## Crystals of the CdI2 type: Fermi velocity, Drude plasma energy and lattice parameter c

Below are the calculated Fermi velocity, Drude plasma energy and lattice parameter c of 21 crystals of the CdI2 type. All values were obtained with PBEsol in VASP 6.6.1.

| crystal | mean Fermi velocity (×10⁵ m/s) | Drude plasma energy (eV) | c (Å) |
|---|---|---|---|
| Sc2C | 2.11 | 2.7 | 5.627 |
| Ti2S | 2.21 | 2.2 | 5.087 |
| Na2F | 8.21 | 3.8 | 5.890 |
| CaSi2 | 6.48 | 3.4 | 4.832 |
| Cu2Ir | 4.23 | 6.6 | 6.276 |
| NbW2 | 8.20 | 7.8 | 2.757 |
| Ge2O | 9.73 | 8.6 | 5.775 |
| TaW2 | 7.78 | 7.4 | 2.768 |
| Ti2N | 2.08 | 4.0 | 4.746 |
| IrTe2 | 5.97 | 5.2 | 5.326 |
| Ta2Si | 4.91 | 4.6 | 5.494 |
| TiW2 | 3.77 | 6.1 | 2.747 |
| Sn2O | 9.19 | 7.7 | 6.337 |
| AsTe2 | 9.94 | 9.5 | 5.441 |
| Nb2B | 3.90 | 4.7 | 4.981 |
| Ta2Ge | 3.98 | 4.1 | 5.678 |
| Ni2Pt | 2.82 | 6.9 | 6.170 |
| Cu2Pt | 8.43 | 7.3 | 6.285 |
| Cu2Ru | 4.34 | 6.8 | 6.329 |
| Hf2C | 3.28 | 3.8 | 5.269 |
| Nb2Ge | 5.01 | 5.4 | 5.566 |

The Drude plasma energy ranges from 2.2 eV for Ti2S to 9.5 eV for AsTe2. As a rule, though with exceptions, the crystals with a higher Fermi velocity also have a higher Drude plasma energy. Na2F and Ni2Pt run against this tendency: Na2F has the higher Fermi velocity (8.21 ×10⁵ m/s against 2.82 ×10⁵ m/s), yet its Drude plasma energy is lower (3.8 eV against 6.9 eV). Crystals that contain titanium, 3 in number, average a Drude plasma energy of 4.1 eV. The rest average 5.9 eV.